Calculated with SevenNet-l3i5 in SevenNet, the elastic constant C44 and elastic constant C11 of 12 crystals of four elements are collected in the table below.

```
crystal,structure,C44 (GPa),C11 (GPa)
V2CoNiSi8,R3m,95,192.48
ScZn2InO5,P6_3/mmc,44,213.79
NiPd2SiGe2,P-4m2,17,162.24
KLaHf2O6,P4/mmm,72,309.27
InAg2AuPd,R3m,27,100.47
YScBi2O6,P3m1,53,142.43
Sr2HfTiO6,P4mm,73,277.41
Y2ScGaN4,I4/mmm,102,309.92
Zn5Te2Se2S,R3m,17,81.92
ScAlSiO,R-3m,62,136.99
HfVNiSi2,I-4m2,69,188.87
Li3VTe3S,R3m,6,13.40
```

At the top of the elastic constant C11 range sits Y2ScGaN4 with 309.92 GPa. At the bottom is Li3VTe3S with 13.40 GPa. Crystals with a higher elastic constant C44 mostly have a higher elastic constant C11 as well, though not in every case. Compare V2CoNiSi8 with KLaHf2O6. The elastic constant C44 of V2CoNiSi8 is higher (95 GPa against 72 GPa), yet its elastic constant C11 (192.48 GPa) is lower than that of KLaHf2O6 (309.27 GPa). The 3 crystals that contain hafnium have a mean elastic constant C11 of 258.52 GPa. The others average 150.40 GPa.